For 10 films that contain silicon, the surface energy, mean nearest-neighbour distance and work function were calculated in VASP with LDA, and the table collects the results.

```
crystal,crystal structure,film,surface energy (J/m²),mean nearest-neighbour distance (Å),work function (eV)
Ru5Si3(100),Pbam,7.8 Å,2.892,2.39,4.7
HfTiSi2(010),P2_1/m,7.3 Å,2.235,2.47,4.0
TiSiGe(010),Fdd2,10.7 Å,2.055,2.55,4.1
TiSi(100),Cmmm,5.4 Å,1.918,2.61,4.2
NiSi(100),Pnma,10.1 Å,2.564,2.25,5.0
NiPdSiGe(010),Pmc2_1,17.7 Å,1.919,2.33,4.6
NiIr2Si6(100),Immm,7.8 Å,1.661,2.34,5.1
WSi2(110),I4/mmm,11.3 Å,2.608,2.53,4.6
PtIrSi2(100),Pmn2_1,7.1 Å,2.278,2.34,5.1
CoNiSiGe(010),Pmc2_1,5.7 Å,2.560,2.21,4.7
```

The surface energy ranged from 1.661 J/m² for NiIr2Si6(100) to 2.892 J/m² for Ru5Si3(100). No clear relation between mean nearest-neighbour distance and surface energy showed up in this table.